# Debye temperature, Poisson's ratio and mean nearest-neighbour distance calculated for crystals of space group I-4m2 that contain phosphorus

We consider 6 crystals of space group I-4m2 that contain phosphorus. Their Debye temperature, Poisson's ratio and mean nearest-neighbour distance were calculated at the MACE-MPA-0+D3(BJ) level with MACE and are listed in the table. The mean atomic mass needs no calculation, since it follows from the chemical formula alone.

| crystal | mean atomic mass (u) | elastic Debye temperature (K) | Poisson's ratio | mean nearest-neighbour distance (Å) |
|---|---|---|---|---|
| Y2AsPO8 | 34.3 | 511.70 | 0.318 | 1.75 |
| Al3AsP2 | 36.3 | 457.82 | 0.318 | 2.38 |
| Ga3AsP2 | 57.7 | 362.20 | 0.286 | 2.38 |
| In5AsP4 | 77.3 | 262.67 | 0.330 | 2.57 |
| In3AsP2 | 80.2 | 254.43 | 0.332 | 2.58 |
| In5SbAs2P2 | 90.8 | 220.10 | 0.341 | 2.62 |

The values of the Poisson's ratio span a range between Ga3AsP2, at 0.286, and In5SbAs2P2, at 0.341. In general, the Poisson's ratio is higher where the mean nearest-neighbour distance is larger, with some exceptions. An example that departs from the trend is Ga3AsP2. Its mean nearest-neighbour distance of 2.38 Å lies above the 1.75 Å of Y2AsPO8, yet its Poisson's ratio is lower: 0.286 against 0.318. Along Al3AsP2 0.318, Ga3AsP2 0.286, In3AsP2 0.332, where a single element moves down its group, the Poisson's ratio neither rises nor falls consistently.